**Change in volume per atom and distance to the site's neighbours of point defects in crystals that contain indium**

Calculations with PET-OMat-S+D3(BJ) in UPET provided the change in volume per atom and distance to the site's neighbours of the 13 point defects in crystals that contain indium in the table.

| crystal | crystal structure | defect | change in volume (%) | mean distance to neighbours (Å) |
|---|---|---|---|---|
| InAlN2 | P3m1 | Cd-doped, cell of 36 atoms | 2.73 | 2.282 |
| Ga3InS4 | P3m1 | Sb-doped, cell of 32 atoms | 2.46 | 2.820 |
| In4Se3S | P3m1 | 8.33% Bi | 1.91 | 2.869 |
| Ga3InTeSe3 | P3m1 | Br-doped, cell of 32 atoms | 1.38 | 2.721 |
| GaIn3Te2Se2 | P3m1 | I-doped, cell of 32 atoms | 0.73 | 2.866 |
| Al2GaInO6 | R3 | Ge-doped, cell of 40 atoms | 0.70 | 1.934 |
| Ga3InSeS3 | P3m1 | As-doped, cell of 32 atoms | -0.24 | 2.413 |
| AlGaIn2SbAs3 | Pm | Fe-doped, cell of 32 atoms | -0.85 | 2.428 |
| In4TeSeS2 | P3m1 | As-doped, −1.5% biaxial strain in the (0001) plane, cell of 32 atoms | -0.95 | 2.593 |
| GaIn3Se4 | P3m1 | 16.7% Pb | -0.99 | 2.970 |
| GaIn3O6 | R3 | Ge-doped, cell of 40 atoms | -1.18 | 1.986 |
| GaInSeS | R3m | Zn-doped, cell of 28 atoms | -1.77 | 2.450 |
| InSe | R3m | Zn-doped, cell of 28 atoms | -3.10 | 2.767 |

The largest change in volume per atom in the table is found for Cd-doped InAlN2, with 2.73 %. The smallest change in volume per atom is that of Zn-doped InSe, with -3.10 %. The data give no indication of a systematic dependence of the change in volume per atom on the distance to the site's neighbours.